Results for crystals of four elements: band gaps

Calculated values of band gaps follow for 8 crystals of four elements. Method: PBE. Program: GPAW 26.7.0. The input structures had already been relaxed using PBEsol. The calculations do not give the mean atomic mass. The formula fixes it.

```
crystal      structure  band gap (eV)  mean atomic mass (u)
Li4AlAgAu2        R-3m           0.00                 69.57
Ca2Hf2SnCl5       Immm           0.00                 73.31
Sr2NbGaN4         P4mm           0.37                 49.24
KScHf2O6          Amm2           3.51                 53.70
RbYCdN2           P222           0.34                 62.96
MgZnCdTe3         P3m1           0.00                 97.48
CsYCdN2           P222           0.42                 72.45
GaInSbN           P3m1           0.00                 80.08
```

The trend is negative. Crystals whose band gap is larger usually show a lower mean atomic mass. CsYCdN2 and RbYCdN2 do not fit. With 0.42 eV against 0.34 eV, CsYCdN2 has the larger band gap. Its mean atomic mass, 72.45 u, is nonetheless higher than that of RbYCdN2, 62.96 u.

Caveat: a calculated result does not mean the crystal can be made. Some of these crystals exist only on paper.